## Computed distance to the site's neighbours, substitution energy and gap between filled and empty levels for a set of phosphorus-doped crystals that contain oxygen

We calculate the distance to the site's neighbours, substitution energy and gap between filled and empty levels of 21 phosphorus-doped crystals that contain oxygen with r2SCAN, using the unnamed code, and collect the results in the table below.

```
crystal    crystal structure                     defect  mean distance to neighbours (Å)  substitution energy (eV)  gap between filled and empty levels (eV)
Ba3SnO                 Pm-3m  P-doped, cell of 35 atoms                            3.821                      0.15                                      0.00
SrCa4O5                 C2/m  P-doped, cell of 30 atoms                            2.696                      7.26                                      0.50
Y3BiO3                  C2/m  P-doped, cell of 28 atoms                            2.674                      4.01                                      0.00
Ca3SiO                  Imma  P-doped, cell of 30 atoms                            2.598                      6.17                                      0.00
Ba2LaNbO6               C2/m  P-doped, cell of 40 atoms                            2.538                      6.68                                      0.80
BiVO4                 I4_1/a  P-doped, cell of 24 atoms                            2.516                      0.77                                      1.86
YGaO3                   Pnma  P-doped, cell of 40 atoms                            2.437                      8.13                                      1.31
Sr2TiO4               I4/mmm  P-doped, cell of 35 atoms                            2.391                      8.58                                      1.10
Ca2Ga2O5                Ima2  P-doped, cell of 36 atoms                            2.322                      7.17                                      1.08
CuPb2TeO6               I4/m  P-doped, cell of 50 atoms                            2.317                      4.59                                      0.04
Ga3InO6                   Cm  P-doped, cell of 30 atoms                            2.285                      5.29                                      1.37
Li2O            antifluorite  P-doped, cell of 48 atoms                            2.275                      7.70                                      0.00
ZnWO4                   P2/c  P-doped, cell of 24 atoms                            2.252                      6.15                                      1.24
PbO2                    Pa-3  P-doped, cell of 24 atoms                            2.224                      1.94                                      0.00
Al2O3                   R-3c  P-doped, cell of 40 atoms                            2.189                     10.83                                      1.49
Zn4SiSnO8              F-43m  P-doped, cell of 56 atoms                            2.186                      5.83                                      0.00
LuVO4               I4_1/amd  P-doped, cell of 36 atoms                            2.111                      7.12                                      0.70
BeO                 wurtzite  P-doped, cell of 72 atoms                            1.971                     11.62                                      0.00
LaVO4                 P2_1/c  P-doped, cell of 24 atoms                            1.765                      6.39                                      0.74
LuAsO4              I4_1/amd  P-doped, cell of 48 atoms                            1.547                     −3.99                                      4.76
LiC2O2                  C2/m  P-doped, cell of 50 atoms                            1.518                      0.82                                      1.17
```

The distance to the site's neighbours is 1.547 Å for P-doped LuAsO4 and 1.518 Å for P-doped LiC2O2, almost equal. The gap between filled and empty levels, however, is 4.76 eV for P-doped LuAsO4 and 1.17 eV for P-doped LiC2O2. If you sort by distance to the site's neighbours, the gaps between filled and empty levels come out with no clear pattern.

The defect energies assume neutral defects and atoms exchanged with the pure elements.